# Crystals that contain germanium, with calculated shear modulus and effective electron mass

The following values of shear modulus and effective electron mass were obtained by calculation for 16 crystals that contain germanium. All calculations used PBEsol as implemented in Quantum ESPRESSO.

| crystal | shear modulus (GPa) | electron mass (mₑ) |
|---|---|---|
| CdGeP2 (I-42d) | 37.11 | 0.074 |
| SiGe (P-3m1) | 53.03 | 0.215 |
| Ba3Al3SiGe2H3 (R3) | 40.32 | 0.244 |
| SiGe (zinc blende) | 57.31 | 0.263 |
| Si3Ge (R3m) | 59.51 | 0.264 |
| SiGe (wurtzite) | 57.07 | 0.274 |
| GeSiC2 (R3m) | 148.42 | 0.311 |
| GeSnS4 (I-4) | 10.08 | 0.334 |
| Sr6GeO8 (Fm-3m) | 57.47 | 0.379 |
| Ca6GeO8 (Fm-3m) | 73.02 | 0.412 |
| SiGe5C6 (P31m) | 139.15 | 0.447 |
| Na4SiGeO6 (Cm) | 31.03 | 0.449 |
| LiAlGeO4 (I-4) | 34.22 | 0.463 |
| HfSi2GeO8 (C222) | 69.59 | 0.537 |
| ZrHfTiGeO8 (I-4) | 50.95 | 2.420 |
| Ti2SiGeO8 (I-4m2) | 90.17 | 3.816 |

Of all entries, GeSiC2 has the highest shear modulus (148.42 GPa) and GeSnS4 the lowest (10.08 GPa). In this table the shear modulus and the effective electron mass show no clear relation.